The table lists change in volume per atom, density of states near the Fermi level and distance to the site's neighbours for 12 point defects in crystals that contain ruthenium. All values were calculated with r2SCAN in the unnamed code.

| crystal | crystal structure | defect | change in volume (%) | DOS within 0.4 eV of the Fermi level (states/eV per atom) | mean distance to neighbours (Å) |
|---|---|---|---|---|---|
| NbRu3 | Cu3Au type | 8.33% Co | −1.5 | 1.06 | 2.6979 |
| Ru3Mo | P6_3/mmc | 25% V | −0.9 | 0.99 | 2.6835 |
| LuRuB4 | Pbam | 6.25% C | −0.8 | 0.21 | 1.7399 |
| PtRu5 | P-6m2 | Co-doped, +1.5% biaxial strain in the (0001) plane, cell of 24 atoms | −0.6 | 0.98 | 2.6877 |
| AlGa5Ru6 | Pmmm | 8.33% Cu | −0.1 | 0.60 | 2.6383 |
| Ru | hcp | 2.78% V | −0.1 | 0.79 | 2.6667 |
| Rh2Ru5 | C2/m | Ir-doped, cell of 35 atoms | 0.1 | 1.02 | 2.6882 |
| Al2NiRu | Heusler | Ga-doped, cell of 32 atoms | 0.1 | 0.34 | 2.5322 |
| Ta6NbCu2Ru5 | Pm | Au-doped, cell of 28 atoms | 0.7 | 0.61 | 2.8959 |
| Sr2RuO4 | I4/mmm | 5% Cl | 4.2 | 0.44 | 2.2596 |
| TiRuPb2O6 | I4/m | 16.7% F | 6.1 | 0.22 | 2.2550 |
| RuO2 | Pa-3 | 25% Bi | 13.5 | 0.57 | 2.3491 |

Density of states near the Fermi level ranges from 0.21 states/eV per atom for LuRuB4 with 6.25% C to 1.06 states/eV per atom for NbRu3 with 8.33% Co. A higher density of states near the Fermi level mostly goes with a larger distance to the site's neighbours in this table. Compare Ru3Mo with 25% V with Au-doped Ta6NbCu2Ru5. Ru3Mo with 25% V has the higher density of states near the Fermi level (0.99 states/eV per atom against 0.61 states/eV per atom), but its distance to the site's neighbours is smaller (2.6835 Å against 2.8959 Å). Split the table by whether the crystals contain oxygen. The 3 that do have a mean density of states near the Fermi level of 0.41 states/eV per atom. The others average 0.73 states/eV per atom.